Results: mean nearest-neighbour distance and surface energy for films with (10-10) faces

This table holds the mean nearest-neighbour distance and surface energy of 6 films with (10-10) faces, calculated with AM05 in SIESTA.

| crystal | crystal structure | film | mean nearest-neighbour distance (Å) | surface energy (J/m²) |
|---|---|---|---|---|
| MgTe(10-10) | NiAs type | 14.7 Å | 2.9434 | 0.51 |
| AlP(10-10) | wurtzite | 10.0 Å | 2.3380 | 0.83 |
| PtTe2(10-10) | CdI2 type | 14.0 Å | 2.6779 | 0.68 |
| MgZnSe2(10-10) | P6_3mc | 3.6 Å | 2.4414 | 0.35 |
| NiCuSb2(10-10) | P-3m1 | 3.5 Å | 2.5265 | 0.79 |
| Zr2BC(10-10) | R-3m | 3.9 Å | 2.2706 | 2.79 |

As a rule in this table, a larger mean nearest-neighbour distance goes together with a lower surface energy. An exception is PtTe2(10-10): its mean nearest-neighbour distance is larger than that of MgZnSe2(10-10) (2.6779 Å against 2.4414 Å), yet its surface energy is higher (0.68 J/m² against 0.35 J/m²). I get the highest surface energy for Zr2BC(10-10), at 2.79 J/m², and the lowest surface energy for MgZnSe2(10-10), at 0.35 J/m².